For this entry we calculated the densities of states near the Fermi level of 18 crystals that contain antimony, using rev-vdW-DF2 as implemented in VASP. The atomic positions and cell shapes used here were obtained earlier with PBEsol. We list the mean atomic mass for reference only, since it comes from the formula and not from the calculations. Whether all of these crystals can be made is not something these calculations reveal. Some of them exist only on paper.

<table>
<tr><th>crystal</th><th>mean atomic mass (u)</th><th>DOS within 0.2 eV of the Fermi level (states/eV per atom)</th></tr>
<tr><td>Ag3AuBi3Sb (Pmm2)</td><td>159</td><td>0.355</td></tr>
<tr><td>In3Ag3AuSb (Pmm2)</td><td>123</td><td>0.354</td></tr>
<tr><td>HgSiSb2 (P4/mmm)</td><td>118</td><td>0.417</td></tr>
<tr><td>SrZrSb2 (R-3m)</td><td>106</td><td>0.241</td></tr>
<tr><td>YSb (rock salt)</td><td>105</td><td>0.145</td></tr>
<tr><td>CaSn2Sb2 (P-3m1)</td><td>104</td><td>0.576</td></tr>
<tr><td>SiSnSb2 (P4/mmm)</td><td>98</td><td>0.573</td></tr>
<tr><td>CdSiSb2 (P4/mmm)</td><td>96</td><td>0.466</td></tr>
<tr><td>GaSb (P4/mmm)</td><td>96</td><td>0.457</td></tr>
<tr><td>SrMn2Sb2 (P-3m1)</td><td>88</td><td>1.144</td></tr>
<tr><td>CuSiSb2 (P4/mmm)</td><td>84</td><td>0.500</td></tr>
<tr><td>ZrZn4Sb2As2 (P4/mmm)</td><td>83</td><td>0.294</td></tr>
<tr><td>CaCu2Sb2 (P-3m1)</td><td>82</td><td>0.361</td></tr>
<tr><td>ZnNiSb (half-Heusler)</td><td>82</td><td>0.367</td></tr>
<tr><td>TiGaSb (Fdd2)</td><td>80</td><td>0.387</td></tr>
<tr><td>MgSiSb2 (P4/mmm)</td><td>74</td><td>0.519</td></tr>
<tr><td>AlInSbP (R3m)</td><td>74</td><td>0.074</td></tr>
<tr><td>Cu3SbP (P-6m2)</td><td>69</td><td>0.602</td></tr>
</table>

As far as this table goes, the density of states near the Fermi level and the mean atomic mass are not related in any obvious way.